## Calculated band gap and electron affinity of films with (001) faces

This table covers 8 films with (001) faces. Their band gap and electron affinity were obtained from calculations with PBE in GPAW 26.7.0.

\begin{tabular}{lrrrr}
\hline
crystal & crystal structure & film & band gap (eV) & electron affinity (eV) \\
\hline
CsGaS2(001) & C2/c & 5.5 Å & 2.771 & 2.20 \\
RbKH2(001) & – & 11 Å, Rb at the surface & 2.407 & 0.77 \\
Si3Ge(001) & Cmcm & 3.9 Å, H-capped & 2.139 & 2.95 \\
Zr3Ti3S4O8(001) & – & 8 Å, S at the surface & 1.462 & 5.35 \\
TiO2(001) & rutile & 4.5 Å & 1.371 & 4.06 \\
Si(001) & diamond & 20.5 Å, H-capped & 0.855 & 3.97 \\
ZnSn2O5(001) & Cmcm & 10.4 Å & 0.720 & 5.86 \\
Ge(001) & diamond & 18.7 Å, H-capped & 0.349 & 4.14 \\
\hline
\end{tabular}

On the whole, the electron affinity falls as the band gap rises, though the trend admits exceptions. One departure from the trend concerns Zr3Ti3S4O8(001) and Si(001). The band gap is 1.462 eV for Zr3Ti3S4O8(001) and 0.855 eV for Si(001), while the electron affinity is 5.35 eV and 3.97 eV respectively, so the electron affinity of Zr3Ti3S4O8(001) is larger. CsGaS2(001) shows the largest band gap in the table (2.771 eV), while Ge(001) shows the smallest band gap (0.349 eV).